Calculated electron affinity, ionisation energy and band gap for films with (010) faces that contain phosphorus

The table below lists the electron affinity, ionisation energy and band gap of 8 films with (010) faces that contain phosphorus, which I calculated with PBE in GPAW. I did not relax the structures in this step. They had been relaxed with PBEsol beforehand.

| crystal | crystal structure | film | electron affinity (eV) | ionisation energy (eV) | band gap (eV) |
|---|---|---|---|---|---|
| MgSiP2(010) | Pna2_1 | 12.1 Å | 3.93 | 5.619 | 1.686 |
| Al2AsP(010) | Pmc2_1 | 13.6 Å | 3.99 | 5.335 | 1.345 |
| GaInAsP(010) | Cm | 8.1 Å | 3.84 | 5.036 | 1.197 |
| Al5As4P(010) | Cm | 8.0 Å | 4.29 | 5.440 | 1.148 |
| AlGaIn2P4(010) | Cm | 6.0 Å | 4.33 | 5.473 | 1.146 |
| Al3AsP2(010) | Imm2 | 17.6 Å | 4.41 | 5.373 | 0.959 |
| Al2GaInP4(010) | Cm | 5.9 Å | 4.97 | 5.511 | 0.542 |
| In4SbAsP2(010) | Cm | 6.4 Å | 4.42 | 4.847 | 0.432 |

The electron affinity ranges from 3.84 eV for GaInAsP(010) to 4.97 eV for Al2GaInP4(010). The data show an inverse link between band gap and electron affinity, although some crystals may not follow it. I find that MgSiP2(010) and GaInAsP(010) break the tendency. MgSiP2(010) has the larger band gap (1.686 eV to 1.197 eV), while its electron affinity, 3.93 eV, is larger than that of GaInAsP(010), 3.84 eV. I split the table into the 5 crystals that contain aluminium and the remainder. The mean electron affinity is 4.40 eV in the first group and 4.06 eV in the second.